## Table of distance to the site's neighbours and change in volume per atom for point defects in crystals that contain arsenic

The table below lists distance to the site's neighbours and change in volume per atom for 8 point defects in crystals that contain arsenic. All values were calculated at the PBEsol+D3 level with SIESTA.

| crystal | crystal structure | defect | mean distance to neighbours (Å) | change in volume (%) |
|---|---|---|---|---|
| Al2Ga3Sb4As | Imm2 | 12.5% Se | 2.580 | −1.052 |
| NaBeAs | P6_3/mmc | 12.5% Cd | 3.035 | −0.836 |
| In2AsN | Pmn2_1 | 25% S, +2.4% biaxial strain in the (001) plane | 2.669 | −0.373 |
| Mg2AsI | P3m1 | 11.1% Te, −0.75% biaxial strain in the (0001) plane | 2.777 | 0.290 |
| Ga3In3As5P | Pmm2 | 10% S | 2.559 | 0.600 |
| GaIn3SbAs3 | Pmm2 | 8.33% Te, +1% biaxial strain in the (001) plane | 2.832 | 1.437 |
| Al2Ga5Sb4As3 | R3m | 25% Te | 2.710 | 1.634 |
| Ga3SbAs2 | P3m1 | 5.56% Sn | 2.728 | 2.047 |

No clear dependence of the distance to the site's neighbours on the change in volume per atom can be read from the table.